# Calculated values: Fermi velocity and density of states near the Fermi level of crystals of space group P6/mmm

In the following table, 9 crystals of space group P6/mmm are compared by their Fermi velocity and density of states near the Fermi level, as calculated with WC in FLEUR. The calculations start from structures previously relaxed with r2SCAN. The mean atomic mass is not a calculated result but follows directly from the chemical formula.

| crystal | mean atomic mass (u) | mean Fermi velocity (×10⁵ m/s) | DOS within 0.2 eV of the Fermi level (states/eV per atom) |
|---|---|---|---|
| ScB2 | 22.19 | 5.969 | 0.314 |
| ScC2 | 22.99 | 6.354 | 0.349 |
| CrB2 | 24.54 | 2.906 | 0.746 |
| MnB2 | 25.52 | 3.981 | 0.405 |
| ScP2 | 35.63 | 8.070 | 0.477 |
| NbB2 | 38.18 | 8.162 | 0.342 |
| ZrC2 | 38.42 | 8.036 | 0.318 |
| ZrP2 | 51.06 | 7.175 | 0.590 |
| TaB2 | 67.52 | 8.729 | 0.336 |

Crystals with a higher mean atomic mass generally have a higher Fermi velocity as well. Compared with ScB2, CrB2 has a higher mean atomic mass (24.54 u versus 22.19 u) but a lower Fermi velocity (2.906 ×10⁵ m/s versus 5.969 ×10⁵ m/s), contrary to the general pattern. A further exception is MnB2, whose mean atomic mass of 25.52 u is higher than the 22.99 u of ScC2, yet whose Fermi velocity of 3.981 ×10⁵ m/s is lower than that of ScC2 (6.354 ×10⁵ m/s).